# Point defects in crystals that contain silicon, computed defect formation energy and maximum gap near the Fermi level

This table covers 11 point defects in crystals that contain silicon. The columns give defect formation energy and maximum gap near the Fermi level, calculated with PBEsol in VASP.

```
crystal    crystal structure                                                                        defect  defect formation energy (eV)  max. gap near the Fermi level (eV)
Si4SnC5                  I-4                                                  Si vacancy, cell of 29 atoms                         8.114                                 0.6
SiSn             zinc blende                                             Li interstitial, cell of 33 atoms                         0.015                                 0.4
YScSi2O7                  C2                                     O vacancy (site 1 of 4), cell of 32 atoms                         6.028                                 2.8
SiO2                    Ima2                                                  Si vacancy, cell of 35 atoms                        16.289                                 3.8
SiGe7                   C2/m                             Si-on-Ge antisite (site 5 of 5), cell of 32 atoms                        −0.025                                 0.2
SiGe2SnO8               Cmmm                                           Sn-on-Ge antisite, cell of 24 atoms                         0.592                                 2.0
SnSiO4                  Cmmm  Sn-on-Si antisite, +0.8% biaxial strain in the (001) plane, cell of 24 atoms                         3.241                                 2.1
ZnSiO3                   R32                                              H interstitial, cell of 41 atoms                         3.172                                 3.0
SiC                      R3m                                     C vacancy (site 5 of 5), cell of 39 atoms                         3.859                                 0.5
HfSiO4                 F-43m                                                  Hf vacancy, cell of 23 atoms                        18.210                                 4.0
ZrSiC2                  P3m1                                    Si vacancy (site 2 of 2), cell of 31 atoms                         5.918                                 0.8
```

Where the maximum gap near the Fermi level is larger, the defect formation energy is mostly higher too. The H interstitial in ZnSiO3 does not follow this. Its maximum gap near the Fermi level is larger than that of the Si vacancy in Si4SnC5, 3.0 eV against 0.6 eV. Yet its defect formation energy is lower: 3.172 eV against 8.114 eV. The Sn-on-Ge antisite in SiGe2SnO8 and the C vacancy in SiC form a further exception. The Sn-on-Ge antisite in SiGe2SnO8 has the larger maximum gap near the Fermi level (2.0 eV, with 0.5 eV for the C vacancy in SiC). Its defect formation energy is nevertheless lower (0.592 eV, with 3.859 eV for the C vacancy in SiC). All defects are neutral. Energies refer to exchange of atoms with the pure elements.